# Volume per atom, formation energy and density of crystals of space group Pmmm

Calculations with PBE in CP2K 2026.2 gave the volume per atom, formation energy and density of the 12 crystals of space group Pmmm listed here. The column of mean atomic masses was obtained from the formulas, not from the calculations.

| crystal | volume per atom (Å³) | formation energy (eV/atom) | density (g/cm³) | mean atomic mass (u) |
|---|---|---|---|---|
| Zr2NbVSi4 | 16.4 | -0.3812 | 5.56 | 54.83 |
| ZrHfTi2Si4 | 16.3 | -0.5006 | 6.09 | 59.72 |
| HfTi2TaSi4 | 15.8 | -0.4334 | 7.47 | 70.94 |
| TiTaRe2 | 15.7 | -0.2620 | 15.85 | 150.31 |
| Ti2Ta2Si3Ge | 15.6 | -0.3606 | 8.19 | 76.81 |
| CoPd3Si8 | 15.4 | -0.2421 | 5.42 | 50.24 |
| CoPt3Si8 | 15.4 | -0.4434 | 7.81 | 72.40 |
| HfTi2VSi4 | 15.0 | -0.4290 | 6.05 | 54.69 |
| V2SiGe | 13.8 | -0.1939 | 6.08 | 50.65 |
| BaSrHfTiO6 | 13.5 | -3.2623 | 6.73 | 54.73 |
| CoNi3Si8 | 13.2 | -0.3733 | 4.83 | 38.31 |
| Y2HfTiC8 | 10.0 | 0.1819 | 6.92 | 41.69 |

The volume per atom ranged from 10.0 Å³ for Y2HfTiC8 to 16.4 Å³ for Zr2NbVSi4. The table showed a tendency for crystals of higher mean atomic mass to have a larger volume per atom. Compared with Zr2NbVSi4, Ti2Ta2Si3Ge had a higher mean atomic mass, 76.81 u against 54.83 u, but a smaller volume per atom, 15.6 Å³ against 16.4 Å³, contrary to the tendency. For the 9 crystals that contain silicon, the mean volume per atom came to 15.2 Å³. The remaining crystals averaged 13.1 Å³.